# Band gap and ionisation energy computed for films that contain oxygen

For 7 films that contain oxygen, band gap and ionisation energy were computed at the PBE0+D3(BJ) level with the unnamed plane-wave code, as listed below. The crystal structures had been relaxed with PBE before these calculations.

```
crystal               crystal structure                    film  band gap (eV)  ionisation energy (eV)
ZnHgO2(11-20)                      P3m1                   3.4 Å            4.1                   7.382
SrCaTi2O6(100)                        –   8 Å, O at the surface            4.7                   7.479
Sr3Ca3Ti6Se4O14(100)                  –  8 Å, Se at the surface            2.5                   7.754
In2O3(100)                         C2/m                  19.3 Å            3.0                   7.860
Sr3Ca3Ti6S4O14(100)                   –   8 Å, S at the surface            3.1                   8.162
ZnSnO3(001)                        C2/m                  22.9 Å            3.7                   9.172
SiGeO4(010)                      P2_1/c                   6.6 Å            5.4                  10.157
```

Sorting by band gap gives no recognizable pattern in ionisation energy. The band gap ranges from 2.5 eV for Sr3Ca3Ti6Se4O14(100) to 5.4 eV for SiGeO4(010).